**Table: effective electron mass, volume per atom and minimum direct gap for crystals that contain tin**

Here are the calculated effective electron mass, volume per atom and minimum direct gap for 9 crystals that contain tin, obtained with PBE+U in VASP. The mean atomic mass in the table is not a calculated result. It follows from the formula.

```
crystal	electron mass (mₑ)	mean atomic mass (u)	volume per atom (Å³)	minimum direct gap (eV)
BaZrTiSnO6 (F-43m)	0.684	49.1	13.822	2.6
Mg2SiSnO6 (R3)	0.367	29.1	10.287	3.5
TiSnPb2O6 (Fm-3m)	0.309	67.7	13.350	2.5
Ti2Ge3SnO9 (P4/mmm)	0.300	38.4	12.486	2.0
Hf3SnO8 (Pm-3m)	0.277	65.2	11.016	0.5
GeSnO4 (F-43m)	0.271	42.6	25.554	1.7
ZrTiSn2O6 (Fm-3m)	0.252	47.3	13.485	1.8
SrSn2PbO6 (Pmm2)	0.232	62.8	14.108	1.7
BaAl2SnO6 (R32)	0.180	40.6	11.369	0.3
```

On the whole, the minimum direct gap is larger where the effective electron mass is larger. Hf3SnO8 and ZrTiSn2O6 go against this. The effective electron mass of Hf3SnO8 is larger (0.277 mₑ against 0.252 mₑ), but its minimum direct gap is smaller (0.5 eV against 1.8 eV). Of the crystals in the table, Mg2SiSnO6 has the largest minimum direct gap, 3.5 eV, and BaAl2SnO6 the smallest minimum direct gap, 0.3 eV.